**Exercise: change in volume per atom and distance to the site's neighbours for a set of point defects in crystals that contain germanium**

For this exercise we take 15 point defects in crystals that contain germanium and tabulate their change in volume per atom and distance to the site's neighbours. Every value was calculated with PET-OMat-S, using UPET.

| crystal | crystal structure | defect | change in volume (%) | mean distance to neighbours (Å) |
|---|---|---|---|---|
| Si3Ge5Sn2 | Imm2 | 10% P | -1.172 | 2.4046 |
| Pt2SiGe | Pmma | 25% Ga | -0.745 | 2.5883 |
| KNaAl2Ge2 | P4mm | 6.25% Si | -0.377 | 2.5783 |
| ZrGeTe | P4/nmm | 12.5% Hf | -0.178 | 2.9578 |
| Ge | diamond | 1.85% Li | 0.037 | 2.4470 |
| NaAlGe | P4/nmm | 12.5% Hf | 0.170 | 3.2730 |
| Si3Ge | Pmc2_1 | Ga-doped, cell of 32 atoms | 0.256 | 2.4120 |
| HfGeO4 | Cmmm | 3.12% N | 0.310 | 2.0506 |
| Si3GeO8 | C2/m | 4.17% F | 0.557 | 1.9626 |
| Si3GeC2 | P3m1 | As-doped, cell of 24 atoms | 0.566 | 2.0694 |
| Si6Ge5C | Cm | Al-doped, cell of 36 atoms | 0.805 | 2.4322 |
| Ge3N4 | I-43d | 6.25% C | 0.973 | 1.9110 |
| Si4Ge3C | R3m | 25% Al | 1.176 | 2.4712 |
| MoSiGe | I4mm | Sb-doped, cell of 27 atoms | 1.975 | 2.7545 |
| Co3PdSi3Ge | R3 | Sb-doped, cell of 32 atoms | 2.095 | 2.7355 |

No clear tendency links the changes in volume per atom to the distances to the site's neighbours of these crystals. Of all the crystals listed, NaAlGe with 12.5% Hf has the largest distance to the site's neighbours (3.2730 Å) and Ge3N4 with 6.25% C the smallest (1.9110 Å).